Listed below are 18 films with (11-20) faces that contain antimony with their ionisation energy and surface energy. The values were calculated in GPAW 26.7.0 at the r2SCAN level.

| crystal | crystal structure | film | ionisation energy (eV) | surface energy (J/m²) |
|---|---|---|---|---|
| CaCuSb(11-20) | P6_3/mmc | 8.8 Å | 4.0 | 0.920 |
| AlIn2SbAs2(11-20) | P3m1 | 6.5 Å | 5.2 | 0.547 |
| AlIn2SbP2(11-20) | P-3m1 | 3.8 Å | 4.9 | 0.409 |
| Al2SbAs(11-20) | P3m1 | 6.3 Å | 5.4 | 0.655 |
| Ga2InSbAs2(11-20) | P3m1 | 6.4 Å | 5.1 | 0.500 |
| AlIn2Sb3(11-20) | P3m1 | 9.1 Å | 4.9 | 0.479 |
| Al3SbAs2(11-20) | P3m1 | 10.3 Å | 5.3 | 0.706 |
| In2SbAs(11-20) | P3m1 | 8.9 Å | 5.1 | 0.393 |
| SrCuSb(11-20) | P6_3/mmc | 8.9 Å | 3.7 | 0.833 |
| B3SbAs2(11-20) | P3m1 | 3.5 Å | 5.4 | 0.970 |
| GaInSb2(11-20) | R3m | 6.8 Å | 4.8 | 0.500 |
| Al2GaSb3(11-20) | P3m1 | 8.7 Å | 5.0 | 0.615 |
| InAuSb2(11-20) | P3m1 | 6.4 Å | 4.8 | 0.255 |
| MgGeSb2(11-20) | P3m1 | 8.9 Å | 4.9 | 0.303 |
| AlGaSbAs(11-20) | R3m | 4.2 Å | 5.5 | 0.532 |
| AlSb(11-20) | wurtzite | 13.0 Å | 5.2 | 0.590 |
| AlGa2Sb3(11-20) | P3m1 | 8.8 Å | 4.9 | 0.585 |
| Ga2SbAs(11-20) | P3m1 | 6.2 Å | 5.3 | 0.535 |

Within this table, no clear connection was found between the surface energy of a crystal and its ionisation energy. A mean surface energy of 0.440 J/m² was found for the 7 crystals that contain indium, compared with 0.659 J/m² for the remaining ones.